Calculated effective hole mass, effective electron mass, band gap and volume per atom for a set of crystals that contain bismuth

The table lists 8 crystals that contain bismuth. For each, the effective hole mass, effective electron mass, band gap and volume per atom come from r2SCAN+D3(BJ) calculations run in VASP.

```
crystal        structure  hole mass (mₑ)  electron mass (mₑ)  band gap (eV)  volume per atom (Å³)
Li2Bi2SO3           Imm2            1.00                1.22          1.648                18.710
Bi5Sb3Se12            Pm            1.35                0.37          1.104                28.085
Bi3SbTe2Se2S2         Cm            0.23                0.27          0.320                29.691
BiSI                Pnma            1.01                0.36          2.125                31.087
LaAl2BiO6       P4_2/mcm            1.02                0.48          3.413                10.660
Bi2SeSCl2         Pmc2_1            2.04                0.59          2.151                27.258
BiBrO             P4/nmm            0.99                0.37          2.548                20.942
Bi6Te3Se4S2           Cm            0.44                0.17          1.178                30.238
```

As a tendency, a larger volume per atom goes with a smaller effective electron mass. Li2Bi2SO3 and LaAl2BiO6 go against this. The volume per atom of Li2Bi2SO3 is larger (18.710 Å³ against 10.660 Å³), but its effective electron mass is larger (1.22 mₑ against 0.48 mₑ). The volume per atom is largest for BiSI (31.087 Å³) and smallest for LaAl2BiO6 (10.660 Å³).